**Crystals of four elements: mean nearest-neighbour distance and formation energy**

This section reports calculated mean nearest-neighbour distance and formation energy for 13 crystals of four elements. All values come from r2SCAN calculations carried out in VASP.

<table>
<tr><th>crystal</th><th>structure</th><th>mean nearest-neighbour distance (Å)</th><th>formation energy (eV/atom)</th></tr>
<tr><td>Zr3Mo3C2N4</td><td>P3m1</td><td>2.2359</td><td>−0.7540</td></tr>
<tr><td>CuSbTeSe</td><td>R3m</td><td>2.6802</td><td>−0.0994</td></tr>
<tr><td>Mg2ZnCd2O5</td><td>Cm</td><td>2.0140</td><td>−1.9512</td></tr>
<tr><td>AlIn4Sb3P2</td><td>Imm2</td><td>2.6608</td><td>−0.2696</td></tr>
<tr><td>Zn2GaAgS4</td><td>Pmn2_1</td><td>2.3220</td><td>−0.8033</td></tr>
<tr><td>NaAgBrCl</td><td>R3m</td><td>2.8192</td><td>−1.2778</td></tr>
<tr><td>ZrNb2Pb3O9</td><td>P4/mmm</td><td>2.2034</td><td>−2.3792</td></tr>
<tr><td>Ba2NbSnO6</td><td>P4/mmm</td><td>2.2183</td><td>−2.7815</td></tr>
<tr><td>Al5Ni3CuRh</td><td>P4mm</td><td>2.5040</td><td>−0.6954</td></tr>
<tr><td>Sc2GaInN4</td><td>P2/m</td><td>2.2224</td><td>−1.0814</td></tr>
<tr><td>ScTa2InO8</td><td>P2</td><td>1.9606</td><td>−3.0799</td></tr>
<tr><td>Zr4Ta2NiGe2</td><td>Amm2</td><td>2.6953</td><td>−0.4355</td></tr>
<tr><td>ZnHg2PbS4</td><td>R3m</td><td>2.5197</td><td>−0.4033</td></tr>
</table>

Crystals with a larger mean nearest-neighbour distance tend, on the whole, to have a higher formation energy as well. One departure from the trend involves NaAgBrCl and Al5Ni3CuRh. The mean nearest-neighbour distance is 2.8192 Å for NaAgBrCl and 2.5040 Å for Al5Ni3CuRh, whereas the formation energy is −1.2778 eV/atom and −0.6954 eV/atom respectively, so the formation energy of NaAgBrCl is lower despite its larger mean nearest-neighbour distance. Although the mean nearest-neighbour distance of Zr3Mo3C2N4 (2.2359 Å) is close to that of Ba2NbSnO6 (2.2183 Å), their formation energies differ markedly: −0.7540 eV/atom against −2.7815 eV/atom. Of the crystals listed, CuSbTeSe has the highest formation energy, at −0.0994 eV/atom, and ScTa2InO8 the lowest formation energy, at −3.0799 eV/atom.